The band gaps below are computed values. We got them with revPBE in PySCF 2.15.1, for 6 crystals with the rock-salt structure that contain oxygen. One thing to know: the crystal structures came from an earlier relaxation with r2SCAN. The mean atomic mass is here for reference. It's fixed by the formula, not computed. Keep in mind that revPBE tends to give band gaps below the measured values.

| crystal | mean atomic mass (u) | band gap (eV) |
|---|---|---|
| MgO | 20 | 4.87 |
| CaO | 28 | 3.62 |
| FeO | 36 | 0.00 |
| CoO | 37 | 0.00 |
| ZnO | 41 | 0.96 |
| CdO | 64 | 0.00 |

Now compare the mean atomic mass with the band gap. A higher mean atomic mass mostly comes with a smaller band gap. Here's an exception. The mean atomic mass of ZnO, 41 u, is higher than the 36 u of FeO. Even so, the band gap of ZnO is larger: 0.96 eV, where FeO has 0.00 eV.